# Calculated density and lattice parameter a for crystals with the zinc-blende structure

For 16 crystals with the zinc-blende structure, we calculated the density and lattice parameter a with LDA, using VASP. The results are given below. The mean atomic mass follows from the formula alone and does not depend on the calculations.

| crystal | density (g/cm³) | a (Å) | mean atomic mass (u) |
|---|---|---|---|
| AlP | 2.4 | 5.44 | 28.98 |
| YSb | 4.5 | 6.80 | 105.33 |
| CrN | 5.6 | 4.27 | 33.00 |
| NaI | 3.0 | 6.89 | 74.95 |
| LiCl | 1.9 | 5.32 | 21.20 |
| BeS | 2.5 | 4.80 | 20.54 |
| SiI | 3.4 | 6.69 | 77.49 |
| CoO | 6.3 | 4.28 | 37.47 |
| CaO | 2.8 | 5.13 | 28.04 |
| AgI | 6.1 | 6.35 | 117.39 |
| LaTe | 5.0 | 7.07 | 133.25 |
| PbTe | 6.1 | 7.13 | 167.40 |
| IrP | 10.7 | 5.18 | 111.60 |
| KCl | 1.6 | 6.79 | 37.27 |
| LiF | 2.3 | 4.19 | 12.97 |
| SrO | 4.2 | 5.49 | 51.81 |

- The highest density in the set belongs to IrP, at 10.7 g/cm³, while KCl has the lowest density, at 1.6 g/cm³.
- A higher density is, in most cases, accompanied by a higher mean atomic mass.
- The trend does not hold for CrN and NaI. Although the density of CrN is higher (5.6 g/cm³ compared with 3.0 g/cm³), its mean atomic mass is lower, at 33.00 u against 74.95 u.
- The volume per atom of NaI, 40.89 Å³, exceeds that of CrN, 9.71 Å³. This accounts for the lower density of NaI, even though its atoms are heavier.
- A further exception involves BeS and KCl: BeS has the higher density (2.5 g/cm³ against 1.6 g/cm³ for KCl), while its mean atomic mass (20.54 u) is lower than that of KCl (37.27 u).
- Despite its heavier atoms, KCl has the lower density. Its volume per atom is 39.14 Å³, compared with 13.82 Å³ for BeS.